For 12 crystals that contain fluorine, volume per atom, net spin moment per atom and band gap were computed at the PBEsol+U level with SIESTA 5.4.2, as listed below.

| crystal | structure | volume per atom (Å³) | net moment per atom (μB) | band gap (eV) |
|---|---|---|---|---|
| CrF3 | R-3c | 11.4 | 0.750 | 2.697 |
| AlNiF5 | Immm | 11.5 | 0.000 | 4.245 |
| RbKMnF4 | I4mm | 17.0 | 0.714 | 2.724 |
| MnF2 | P4_2/mnm | 13.2 | 0.000 | 3.616 |
| NiF2 | rutile | 11.1 | 0.000 | 4.676 |
| Cs2KCrF6 | Fm-3m | 17.8 | 0.300 | 3.636 |
| CsRbKCrF6 | F-43m | 17.4 | 0.300 | 3.656 |
| MnF2 | rutile | 13.3 | 1.667 | 2.592 |
| NaCoF4 | Cmmm | 12.8 | 0.667 | 2.160 |
| CsKMnF4 | I4mm | 18.0 | 0.714 | 2.992 |
| ZnCdCu2F8 | I422 | 11.4 | 0.167 | 2.771 |
| KNiF3 | cubic perovskite | 12.8 | 0.400 | 3.349 |

A larger band gap tends to go with a smaller net spin moment per atom in this set. Counterexample: CrF3, band gap 2.697 eV, net spin moment per atom 0.750 μB, against NaCoF4, band gap 2.160 eV, net spin moment per atom 0.667 μB. The band gap is larger for CrF3, the net spin moment per atom larger. CsRbKCrF6 is another exception. Its band gap is larger than that of MnF2 (P4_2/mnm) (3.656 eV against 3.616 eV), yet its net spin moment per atom is larger than that of MnF2 (P4_2/mnm) (0.300 μB against 0.000 μB). 3 entries contain nickel. Their net spin moment per atom averages 0.133 μB, compared with 0.587 μB for the others.